**Table of density, maximum atomic spin moment and mean nearest-neighbour distance for crystals of three elements**

This table covers 9 crystals of three elements. Listed are density, maximum atomic spin moment and mean nearest-neighbour distance, calculated at the r2SCAN level with the unnamed code. Mean atomic mass comes directly from the chemical formula, not from the calculations.

```
crystal,density (g/cm³),max. spin moment of an atom (μB),mean nearest-neighbour distance (Å),mean atomic mass (u)
Co2Ni5Pt (I4/mmm),11.060,2.01,2.5190,76
AlGaFe3 (R-3m),6.437,2.38,2.5001,53
Mn2AlCo (F-43m),6.311,3.66,2.5575,49
Co3TeO6 (R3),6.230,2.55,1.9689,40
CoAs2O6 (P-31m),5.697,2.70,1.8653,34
TiCrO3 (R3c),4.876,2.52,1.9676,30
NaCrO2 (C2/m),4.391,2.42,2.0936,27
FeNiCl4 (Cmmm),3.584,3.48,2.4122,43
TiCoF6 (P4/mmm),3.146,2.65,1.8768,28
```

Of all entries, Mn2AlCo shows the largest mean nearest-neighbour distance and CoAs2O6 the smallest: 2.5575 Å against 1.8653 Å. Crystals with a larger mean nearest-neighbour distance mostly have a higher mean atomic mass as well. The tendency does not hold for NaCrO2 and CoAs2O6. With mean nearest-neighbour distance values of 2.0936 Å and 1.8653 Å, the mean atomic mass of NaCrO2 is lower: 27 u against 34 u.